### Table of minimum direct gaps for crystals that contain chlorine

Below are the minimum direct gaps of 8 crystals that contain chlorine. They were calculated with WC. The program was PySCF. All structures had already been relaxed with PBE. This is a different method from the one used for the values. The mean atomic mass is fixed by the composition. It was not calculated. The calculations do not settle whether all of these crystals can be made. Some of them are purely hypothetical.

| crystal | mean atomic mass (u) | minimum direct gap (eV) |
|---|---|---|
| LiCl (NiAs type) | 21 | 6.0 |
| CsKSnCl6 (F-43m) | 56 | 2.5 |
| NaBiCl2F2 (P4mm) | 57 | 2.6 |
| CsGeCl3 (R3m) | 62 | 2.0 |
| Cs2SnCl6 (Fm-3m) | 66 | 2.6 |
| Cs4TaBiCl12 (R-3m) | 75 | 1.1 |
| RbPbCl3 (cubic perovskite) | 80 | 2.0 |
| Cs2Cd2I3Cl3 (P-4m2) | 98 | 0.6 |

Where the mean atomic mass is higher, the minimum direct gap is usually smaller. Cs2SnCl6 and CsKSnCl6 go against this tendency. The mean atomic mass of Cs2SnCl6 is higher, at 66 u against 56 u. Yet its minimum direct gap is larger, at 2.6 eV against 2.5 eV.